## Point defects in crystals that contain cobalt: density of states near the Fermi level and maximum atomic spin moment

The table below lists the density of states near the Fermi level and maximum atomic spin moment of 15 point defects in crystals that contain cobalt, all calculated with PBE in GPAW.

```
crystal    crystal structure                                                                defect  DOS within 0.4 eV of the Fermi level (states/eV per atom)  max. spin moment of an atom (μB)
TiNbCo4                F-43m                                            Cr-doped, cell of 24 atoms                                                       1.50                             2.314
TiCrCo4                F-43m                                             W-doped, cell of 24 atoms                                                       1.50                             2.282
CoRu2Sn              Heusler                                            Ag-doped, cell of 32 atoms                                                       1.26                             1.984
Fe5Co                  P-3m1                      20% Cu, −0.8% biaxial strain in the (0001) plane                                                       1.20                             2.215
Co                       fcc                                                               3.7% Ni                                                       1.12                             1.731
CoNiCu4                 R-3m                                          Ni vacancy, cell of 23 atoms                                                       1.03                             1.646
Co2NiSiGe              P-6m2  Fe-doped, +1.5% biaxial strain in the (0001) plane, cell of 30 atoms                                                       0.93                             1.050
Fe3Co2Ni                Cmmm                                   Fe-on-Co antisite, cell of 24 atoms                                                       0.91                             2.757
FeCo               CsCl type                                                              12.5% Ru                                                       0.73                             2.833
GaCo               CsCl type                                            Ru-doped, cell of 32 atoms                                                       0.67                             1.547
Al3FeCo4               Im-3m                                   Co-on-Al antisite, cell of 32 atoms                                                       0.57                             2.665
MnCo2Ge              Heusler                                                                25% Ni                                                       0.53                             3.131
Co9S8                  Fm-3m                      Co-on-S antisite (4-fold site), cell of 34 atoms                                                       0.53                             2.050
CoNi3Si8                Pmmm     Co-on-Si antisite (next to 2 Co, 2 Ni and 6 Si), cell of 24 atoms                                                       0.38                             1.186
CoNiSi4               P4/mmm                                            Mn-doped, cell of 24 atoms                                                       0.34                             0.253
```

The 3 crystals that contain silicon have a mean density of states near the Fermi level of 0.55 states/eV per atom, the others one of 0.96 states/eV per atom. There is no clear pattern linking the density of states near the Fermi level to the maximum atomic spin moment in these data.